The table lists mean nearest-neighbour distance and band gap for 10 crystals that contain oxygen, all computed with PBE in GPAW.

```
crystal           mean nearest-neighbour distance (Å)  band gap (eV)
Ce2YO3 (P-3m1)                                   2.41           0.00
Zn6B2C3O3 (Pmm2)                                 1.76           0.00
CdAl2O4 (spinel)                                 1.99           2.65
NaSbO3 (Pnma)                                    2.07           1.34
Sr2ZrNbO6 (C2/m)                                 2.15           0.00
HfTaO4 (P-4m2)                                   2.07           0.00
Li8Te3O (Pm-3m)                                  2.44           1.53
Ba2GeO4 (I4/mmm)                                 2.18           2.15
NaBiO2 (P4mm)                                    2.25           1.24
ZrHClO (Pmm2)                                    1.70           0.00
```

There is no clear relation between the mean nearest-neighbour distance and the band gap in this table.